## Elastic constant C12, minimum optical phonon frequency and longitudinal speed of sound of crystals that contain niobium

Below are 7 crystals that contain niobium. Their elastic constant C12, minimum optical phonon frequency and longitudinal speed of sound were calculated with PET-MAD-S 1.6. The program was UPET 0.3.1. The mean atomic mass comes from the formula alone. No calculation was needed for it.

```
crystal          C12 (GPa)  min. optical phonon at Γ (cm⁻¹)  longitudinal speed of sound (km/s)  mean atomic mass (u)
Ta3NbC2 (P3m1)         139                             51.8                                5.39                   110
NbAlPtRu (P4mm)        181                             94.7                                5.00                   104
NbWC (P4/nmm)          208                            107.0                                6.08                    96
K6NbVSe8 (R3)           17                             19.7                                2.73                    63
ZrNbCN (P3m1)          148                            174.1                                8.02                    53
NbVN2 (P3m1)           191                            112.0                                6.76                    43
NbSi2C3 (P3m1)          87                             77.8                                8.96                    31
```

The longitudinal speed of sound and the mean atomic mass tend to move in opposite directions. There may be exceptions. The tendency does not hold for Ta3NbC2 and K6NbVSe8. The longitudinal speed of sound of Ta3NbC2 is 5.39 km/s, that of K6NbVSe8 is 2.73 km/s. The mean atomic mass of Ta3NbC2 is 110 u, that of K6NbVSe8 is 63 u, so it is higher for Ta3NbC2.